The table below lists the work function, mean nearest-neighbour distance and surface energy of 13 films with (001) faces that contain aluminium, as calculated with PBEsol in Quantum ESPRESSO.

```
crystal,crystal structure,film,work function (eV),mean nearest-neighbour distance (Å),surface energy (J/m²)
Zr2AlN3(001),I4/mmm,13.3 Å,2.372,2.0543,1.825
AlCo(001),P2_13,4.5 Å,4.190,2.3319,2.164
Al2CoNi(001),P2_1,13.7 Å,4.527,2.3676,2.728
Al6Ni5Pd(001),C2/m,18.4 Å,4.785,2.4677,1.798
Al2Cu3(001),C2/m,12.7 Å,4.292,2.4823,1.685
Al3Ru2(001),I4/mmm,14.3 Å,3.335,2.5184,1.452
AlPt(001),P2_13,7.3 Å,4.625,2.5241,1.639
LaAl4Co(001),Pmma,6.9 Å,3.237,2.5543,1.303
MnAl12(001),Im-3,7.4 Å,4.023,2.5936,1.286
Al2Cu(001),P2/m,19.7 Å,4.343,2.6043,1.099
Al3Ag(001),C2/m,4.8 Å,4.290,2.6181,0.908
MnAl2ReSn2(001),P-4m2,12.2 Å,4.599,2.6415,1.050
MgAl(001),Fd-3m,4.2 Å,3.670,2.7479,0.960
```

Al2CoNi(001) is found to have the highest surface energy in the table (2.728 J/m²), while Al3Ag(001) has the lowest (0.908 J/m²). As a rule, the crystals with the larger mean nearest-neighbour distance are those with the lower surface energy. This does not hold for Al2CoNi(001) and Zr2AlN3(001). The mean nearest-neighbour distance of Al2CoNi(001) is larger (2.3676 Å against 2.0543 Å), but its surface energy is higher (2.728 J/m² against 1.825 J/m²). A mean surface energy of 2.065 J/m² is found for the 3 crystals that contain cobalt, compared with 1.370 J/m² for the rest.